## Numerical experiment: effective hole mass, formation energy and minimum direct gap of crystals that contain lanthanum

In this experiment 12 crystals that contain lanthanum were calculated with r2SCAN in VASP, and their effective hole mass, formation energy and minimum direct gap are set out below. These results do not indicate which of the crystals can be prepared. Some of them have so far existed only on paper.

```
crystal       structure  hole mass (mₑ)  formation energy (eV/atom)  minimum direct gap (eV)
La2YAlO6            R-3             1.5                       -3.68                    4.845
LaLuYScO6            R3             1.4                       -3.77                    4.416
La3Y3Ta2O14          C2             2.1                       -3.73                    4.318
NaLaZr2O6          Amm2             1.5                       -3.49                    4.212
La2LuAl3O9        P-3m1             0.9                       -3.60                    4.144
La2Ti2O7          Fd-3m             0.7                       -3.64                    3.290
La3AgGeS7          P6_3             1.1                       -1.78                    2.452
LaTaPb2O6         Fm-3m             0.6                       -2.42                    2.068
LaAgSe2      P2_12_12_1             0.7                       -1.49                    1.995
LaSn2BiO6           R-3             1.7                       -1.74                    1.689
LaGeNO2      I2_12_12_1             1.3                       -2.06                    0.445
La2HfS2N2         P-6m2             0.3                       -1.68                    0.434
```

- Of the crystals in the table, La2YAlO6 has the largest minimum direct gap, at 4.845 eV, and La2HfS2N2 the smallest, at 0.434 eV.
- On the whole, the minimum direct gap is smaller where the formation energy is higher.
- An exception is NaLaZr2O6: its formation energy is higher than that of La2Ti2O7 (-3.49 eV/atom against -3.64 eV/atom), yet its minimum direct gap is larger (4.212 eV against 3.290 eV).
- A mean minimum direct gap of 4.526 eV is found for the 3 crystals that contain yttrium, and of 2.303 eV for the rest.